We use VASP with LDA to calculate the maximum atomic spin moments of 9 crystals that contain selenium. The table shows the results. The crystal structures come from an earlier relaxation with PBE+D3(BJ). Unlike the other columns, the mean atomic mass is not a calculated result but follows from the formula.

\begin{tabular}{lrrr}
\hline
crystal & structure & mean atomic mass (u) & max. spin moment of an atom (μB) \\
\hline
NbV3Se4S4 & P3m1 & 57 & 0.6 \\
V2Se3S & P-3m1 & 62 & 0.6 \\
Hf2V2SeS7 & P3m1 & 64 & 1.0 \\
YVSe4 & P-6m2 & 76 & 0.9 \\
NbVSe4 & P-6m2 & 77 & 0.7 \\
HfVSe3S & P3m1 & 83 & 0.9 \\
LaVSe4 & P-6m2 & 84 & 1.8 \\
HfTaVSe6 & P3m1 & 98 & 0.9 \\
HfVPtSe6 & P3m1 & 100 & 1.3 \\
\hline
\end{tabular}

- The 4 crystals that contain sulfur have a mean maximum atomic spin moment of 0.8 μB, while the others average 1.1 μB.
- Crystals with a larger maximum atomic spin moment tend to have a higher mean atomic mass as well.
- Hf2V2SeS7 does not follow this trend. Its maximum atomic spin moment is larger than that of NbVSe4 (1.0 μB against 0.7 μB), but its mean atomic mass is lower (64 u against 77 u).